Below are the work function and density of states near the Fermi level of 20 films that contain gold. All values come from r2SCAN calculations run in the unnamed code. The calculations use geometries relaxed earlier with PBE.

| crystal | crystal structure | film | work function (eV) | DOS within 0.2 eV of the Fermi level (states/eV per atom) |
|---|---|---|---|---|
| CuAuSnBi(11-20) | P3m1 | 8.9 Å | 4.46 | 0.44 |
| CuAuSn2(010) | Imm2 | 10.7 Å | 4.57 | 0.49 |
| AlAu(100) | – | 13 Å, Al at the surface | 4.41 | 0.25 |
| In3Ag2Au3Pd4(010) | Imm2 | 18.9 Å | 4.41 | 0.36 |
| Mg2Cu3Au(001) | – | 13 Å, Mg at the surface | 3.67 | 0.34 |
| Cu5Au(001) | – | 13 Å, Cu at the surface | 4.78 | 0.29 |
| Cu2Au2Sn3Pb(010) | – | 11 Å, Pb at the surface | 4.18 | 0.51 |
| Cu2Au2SiSn3(010) | – | 11 Å, Si at the surface | 4.80 | 0.46 |
| Ba2AuPtAs2(11-20) | P-6m2 | 8.9 Å | 3.41 | 0.56 |
| CuAu4(10-11) | R-3m | 7.6 Å | 5.07 | 0.31 |
| In4AuPt(11-20) | R-3m | 4.6 Å | 4.21 | 0.51 |
| Na2Au2GePb(010) | Cm | 9.3 Å | 3.71 | 0.31 |
| YAuGe(11-20) | P6_3mc | 6.7 Å | 4.23 | 0.51 |
| Al3TlAu4(100) | – | 13 Å, Tl at the surface | 3.90 | 0.37 |
| AuPdSn8(010) | C222 | 17.7 Å | 4.11 | 0.42 |
| CuAuSn8(100) | C222 | 6.7 Å | 4.04 | 0.37 |
| CoAu(110) | P4/mmm | 3.9 Å | 4.88 | 0.56 |
| BaAu2PbO4(010) | C2/m | 5.7 Å | 4.79 | 0.49 |
| Au9HgSn2(100) | C2 | 13.2 Å | 4.64 | 0.28 |
| CuAuSn4Bi4(100) | C2 | 9.9 Å | 3.88 | 0.36 |

Sorting by density of states near the Fermi level does not produce any recognizable order in the work function. Across the table, CuAu4(10-11) is at the top end of the work function range with 5.07 eV, and Ba2AuPtAs2(11-20) is at the bottom end with 3.41 eV.